# Band gaps across crystals of three elements

We calculated band gaps for 11 crystals of three elements with HSE12, using VASP 6.6.1. The table gives the results. Structural relaxation preceded these calculations and was done with r2SCAN. Mean atomic masses are taken from the formulas, not from the calculations.

```
crystal     structure  band gap (eV)  mean atomic mass (u)
HfRuTe   half-Heusler           1.00                   136
ZrRuTe   half-Heusler           1.96                   107
TiRuTe   half-Heusler           1.94                    92
Hf3PbO8          Immm           3.42                    73
LuTa3O9          Pnma           4.67                    66
LiIrS2          P-3m1           2.54                    66
SrPt2O6         P-31m           0.00                    64
MgMoN2       P6_3/mmc           1.49                    37
MgMoN2          P-6m2           0.00                    37
BaMgC4           Cmmm           3.53                    35
MgBeC4           Cmmm           3.65                    14
```

Down the group, the band gap does not change in one direction: TiRuTe 1.94 eV, ZrRuTe 1.96 eV, HfRuTe 1.00 eV. There is no evident relation between the mean atomic mass and the band gap among the crystals listed.